Calculations with PBE in FLEUR gave the effective hole mass, band gap and effective electron mass of 9 crystals that contain chlorine, which are listed in the table. The structures used here had first been relaxed with r2SCAN. Mean atomic masses were taken from the formulas, not from the calculations.

```
crystal   structure  hole mass (mₑ)  band gap (eV)  electron mass (mₑ)  mean atomic mass (u)
BaClF        P4/nmm           1.552            5.4                0.57                 63.93
NaCl      rock salt           1.290            5.2                0.40                 29.22
KCl       rock salt           1.689            5.2                0.45                 37.27
LiCuCl2        R-3m           1.880            1.9                0.38                 35.35
CsPbICl2     P4/mmm           0.178            1.6                0.19                107.58
CsPbI2Cl     P4/mmm           0.158            1.5                0.18                125.87
AlCdS2Cl       P2/m           0.862            1.3                0.25                 47.79
LiAuCl2        R-3m           0.936            0.8                0.35                 68.70
InCdS2Cl       P2/m           1.033            0.7                0.20                 65.36
```

A larger band gap tended to go with a larger effective electron mass in this table. An example that did not follow was CsPbICl2 against LiAuCl2. The band gap was 1.6 eV for CsPbICl2 and 0.8 eV for LiAuCl2, yet the effective electron mass of CsPbICl2 (0.19 mₑ) was smaller than that of LiAuCl2 (0.35 mₑ). Band gaps calculated with PBE are usually smaller than measured ones.